# Calculated lattice parameter a and density of crystals of space group I4_1md

For each of 6 crystals of space group I4_1md, lattice parameter a and density are given. These were obtained with rev-vdW-DF2, run in VASP.

| crystal | a (Å) | density (g/cm³) |
|---|---|---|
| Ga2TeS2 | 7.1077 | 4.298 |
| Bi2TeS2 | 6.9529 | 6.380 |
| HfTiO4 | 6.6892 | 6.973 |
| InIrO4 | 6.6029 | 8.580 |
| GaIrO4 | 6.3772 | 8.575 |
| AlIrO4 | 6.2925 | 7.899 |

Where the lattice parameter a is larger, the density is usually lower. The trend is not followed by InIrO4 and AlIrO4. The lattice parameter a of InIrO4 is larger (6.6029 Å, against 6.2925 Å for AlIrO4), while the density of InIrO4, at 8.580 g/cm³, is higher than the 7.899 g/cm³ of AlIrO4. The density ranges from 4.298 g/cm³ for Ga2TeS2 to 8.580 g/cm³ for InIrO4.